### Point defects in crystals that contain oxygen: maximum atomic spin moment and change in volume per atom

The table covers 9 point defects in crystals that contain oxygen. For each one it lists the maximum atomic spin moment and change in volume per atom, as calculated in the unnamed plane-wave code with HSE06.

```
crystal,crystal structure,defect,max. spin moment of an atom (μB),change in volume (%)
NbAlO4,C2/m,"Sn-doped, cell of 36 atoms",0.429,3.3
SrZrO3,Pnma,8.33% P,0.529,8.2
PbTiO3,P4mm,"Si-doped, cell of 30 atoms",0.556,7.0
Na3InP2O8,C2/m,"Si-doped, cell of 56 atoms",0.695,0.7
Al2O3,R-3c,"Ru-doped, cell of 70 atoms",0.710,1.1
Ga2O3,C2/m,"Be-doped, cell of 40 atoms",0.810,-1.5
CoPtO2,R-3m,"Re-doped, cell of 28 atoms",1.405,0.3
SnO2,Pbcn,25% Mn,2.776,-6.1
Ba2IrO4,I4/mmm,"Fe-doped, cell of 35 atoms",4.114,0.5
```

If we sort the table by maximum atomic spin moment, Fe-doped Ba2IrO4 comes out on top with 4.114 μB and Sn-doped NbAlO4 at the bottom with 0.429 μB. As a rule, the crystals with a larger change in volume per atom have a smaller maximum atomic spin moment, though the rule is not strict. Fe-doped Ba2IrO4 and Be-doped Ga2O3 run against this: Fe-doped Ba2IrO4 has the larger change in volume per atom (0.5 % against −1.5 %), yet its maximum atomic spin moment is larger (4.114 μB against 0.810 μB).